Calculated with PET-MAD-S 1.6 in UPET 0.3.1, the Debye temperature, volume per atom and bulk modulus of 10 crystals of three elements are listed here.

\begin{tabular}{lrrr}
\hline
crystal & elastic Debye temperature (K) & volume per atom (Å³) & bulk modulus (GPa) \\
\hline
NaMgBi (P4/nmm) & 207 & 28.90 & 27.3 \\
NaSnP (P6\_3mc) & 296 & 25.23 & 37.1 \\
Al5InAs6 (Pm) & 346 & 23.75 & 65.4 \\
In2PN (Pmc2\_1) & 324 & 20.10 & 91.6 \\
CdPdP4 (Pc) & 312 & 18.29 & 76.1 \\
K2AgF4 (I4/mmm) & 270 & 17.50 & 44.9 \\
AlGaRh2 (Heusler) & 429 & 13.32 & 182.0 \\
AgGeF6 (P-1) & 262 & 13.09 & 28.1 \\
TiWN (P3m1) & 411 & 12.01 & 270.5 \\
CuAsN2 (P1) & 417 & 11.66 & 117.6 \\
\hline
\end{tabular}

Bulk modulus and Debye temperature tend to rise together in this table. An exception is In2PN. Its bulk modulus, 91.6 GPa, is higher than that of Al5InAs6, 65.4 GPa, but its Debye temperature, 324 K, is lower than the 346 K of Al5InAs6.